**Volume per atom and effective hole mass calculated for crystals that contain gallium**

Listed here are 13 crystals that contain gallium together with their volume per atom and effective hole mass, which were obtained from PBEsol+D3(BJ) calculations in GPAW.

| crystal | structure | volume per atom (Å³) | hole mass (mₑ) |
|---|---|---|---|
| Al2GaAs3 | I-4m2 | 22.372 | 0.19 |
| Al5GaN6 | P31m | 10.569 | 0.64 |
| AlGa2Sb3 | P3m1 | 27.861 | 0.08 |
| AlGa2As2P | I-4m2 | 21.599 | 0.18 |
| GaBSbP | P3m1 | 18.636 | 0.24 |
| LiGaC | half-Heusler | 10.033 | 0.27 |
| Al5GaAs3P3 | P3m1 | 21.182 | 0.30 |
| Ga2SeS | P6_3mc | 21.905 | 0.28 |
| AlGa3AsP3 | Cm | 20.652 | 0.22 |
| GaP | zinc blende | 20.123 | 0.21 |
| GaN | wurtzite | 11.658 | 0.38 |
| AlGa2As3 | Imm2 | 22.385 | 0.14 |
| GaAlSb2 | P3m1 | 27.894 | 0.12 |

Moving to entries with a larger volume per atom, one usually finds that the effective hole mass is smaller. An exception is Ga2SeS: its volume per atom (21.905 Å³) is larger than that of GaP (20.123 Å³), yet its effective hole mass, 0.28 mₑ, is larger than that of GaP (0.21 mₑ). Averaged over the 3 entries that contain antimony, the effective hole mass is 0.15 mₑ, whereas the remaining crystals average 0.28 mₑ. At the upper end of the range of effective hole mass lies Al5GaN6 with 0.64 mₑ, and at the lower end AlGa2Sb3 with 0.08 mₑ.